Listed here are 6 crystals that contain strontium together with their density, degree of spin polarisation near the Fermi level and net spin moment per atom. The calculations used PBE as implemented in SIESTA 5.4.2. The mean atomic mass follows directly from each formula and is not a result of the calculations.

<table>
<tr><th>crystal</th><th>structure</th><th>mean atomic mass (u)</th><th>density (g/cm³)</th><th>degree of spin polarisation (%)</th><th>net moment per atom (μB)</th></tr>
<tr><td>Sr2Ni2O5</td><td>P4/mmm</td><td>41</td><td>5.5</td><td>89.11</td><td>0.338</td></tr>
<tr><td>Sr2RuO4</td><td>I4/mmm</td><td>49</td><td>5.8</td><td>12.21</td><td>0.053</td></tr>
<tr><td>SrRu2PbO6</td><td>I-42m</td><td>59</td><td>7.8</td><td>31.63</td><td>0.353</td></tr>
<tr><td>Sr2IrS2O2</td><td>I4/mmm</td><td>66</td><td>6.1</td><td>34.12</td><td>0.131</td></tr>
<tr><td>Sr2CoNiO6</td><td>P4/mmm</td><td>39</td><td>5.6</td><td>77.55</td><td>0.399</td></tr>
<tr><td>SrTi2Si2</td><td>P-3m1</td><td>48</td><td>3.3</td><td>59.04</td><td>0.378</td></tr>
</table>

The highest density in the table belongs to SrRu2PbO6, at 7.8 g/cm³, and the lowest to SrTi2Si2, at 3.3 g/cm³. As a rule, the entries with a higher density are also those with a higher mean atomic mass.

The trend does not hold for Sr2CoNiO6 and SrTi2Si2. Although the density of Sr2CoNiO6 is higher (5.6 g/cm³ versus 3.3 g/cm³), its mean atomic mass is lower (39 u versus 48 u). More space per atom accounts for the difference. With 24.1 Å³ per atom against 11.4 Å³ for Sr2CoNiO6, SrTi2Si2 ends up less dense, although its atoms are heavier.